**Table of density, mean nearest-neighbour distance and bulk modulus for elemental crystals**

For 12 elemental crystals the calculated density, mean nearest-neighbour distance and bulk modulus are given below. The calculations used AM05 and were run in SIESTA.

| crystal | structure | density (g/cm³) | mean nearest-neighbour distance (Å) | bulk modulus (GPa) |
|---|---|---|---|---|
| La | fcc | 6.6 | 3.6748 | 28 |
| Li | fcc | 0.6 | 3.0533 | 12 |
| Li | bcc | 0.6 | 2.9695 | 12 |
| Ti | hcp | 4.7 | 2.8485 | 119 |
| Sn | P6_3/mmc | 5.5 | 2.8472 | 41 |
| Nb | bcc | 8.8 | 2.8362 | 186 |
| W | bcc | 19.4 | 2.7334 | 337 |
| Pd | fcc | 12.3 | 2.7295 | 213 |
| Ge | diamond | 5.1 | 2.4842 | 71 |
| Si | I4_1/amd | 3.1 | 2.4790 | 116 |
| Ge | P6_3/mmc | 5.1 | 2.4775 | 69 |
| Cr | bcc | 7.8 | 2.4366 | 300 |

There is a tendency for density and bulk modulus to go up together, with some exceptions. The tendency does not hold for La and Ti. Although La has the higher density, 6.6 g/cm³ compared with 4.7 g/cm³, its bulk modulus of 28 GPa is lower than the 119 GPa of Ti. Sn likewise does not follow the pattern when set beside Si. With 5.5 g/cm³ against 3.1 g/cm³, its density is higher, while its bulk modulus is lower: 41 GPa for Sn and 116 GPa for Si.